## Elastic constant C12 and Young's modulus across crystals of three elements

Here are 9 crystals of three elements with their elastic constant C12 and Young's modulus. The values come from PET-OMat-S calculations run in UPET.

| crystal | structure | C12 (GPa) | Young's modulus (GPa) |
|---|---|---|---|
| Mg3H3N | Pm-3m | 39.25 | 156 |
| BaPb2S3 | P-3m1 | 26.66 | 66 |
| Co6NiAg | P-6m2 | 131.89 | 192 |
| AlCoRu | I4mm | 127.00 | 235 |
| VW3N4 | P3m1 | 210.72 | 158 |
| RbTaBr3 | P6_3/mmc | 16.87 | 19 |
| VFeGe | P-62m | 98.94 | 202 |
| CaAs2O6 | P-31m | 110.86 | 155 |
| InAuSn2 | P-3m1 | 33.43 | 19 |

Crystals with a higher elastic constant C12 mostly have a higher Young's modulus as well, though not in every case. This does not hold for VW3N4 and AlCoRu, though: the elastic constant C12 of VW3N4 is higher (210.72 GPa compared with 127.00 GPa), yet its Young's modulus is lower than that of AlCoRu (158 GPa compared with 235 GPa).